Here are 6 crystals of space group P4/nmm with their volume per atom and density. The values come from SevenNet-0 calculations run in SevenNet. Mean atomic mass is listed for reference. It follows from the formula.

| crystal | volume per atom (Å³) | density (g/cm³) | mean atomic mass (u) |
|---|---|---|---|
| SrAgSF | 19.39 | 5.3 | 61.6 |
| SrAgSBr | 26.67 | 4.8 | 76.9 |
| MgPd2Sn2 | 21.32 | 7.4 | 94.9 |
| TiCo | 13.39 | 6.6 | 53.4 |
| BaO | 22.31 | 5.7 | 76.7 |
| SrAgSCl | 23.54 | 4.6 | 65.8 |

The volume per atom runs from 13.39 Å³ for TiCo up to 26.67 Å³ for SrAgSBr. As a rule, though with exceptions, the volume per atom is smaller where the density is higher.

Compare SrAgSBr and SrAgSCl: SrAgSBr has a density of 4.8 g/cm³ and SrAgSCl one of 4.6 g/cm³, so SrAgSBr has the higher density. Its volume per atom is larger, though: 26.67 Å³ for SrAgSBr, 23.54 Å³ for SrAgSCl. Density is mean atomic mass over volume per atom. For SrAgSBr the volume per atom is larger than for SrAgSCl, but the mean atomic mass is higher too, 76.9 u against 65.8 u, and by enough to make SrAgSBr the denser of the two.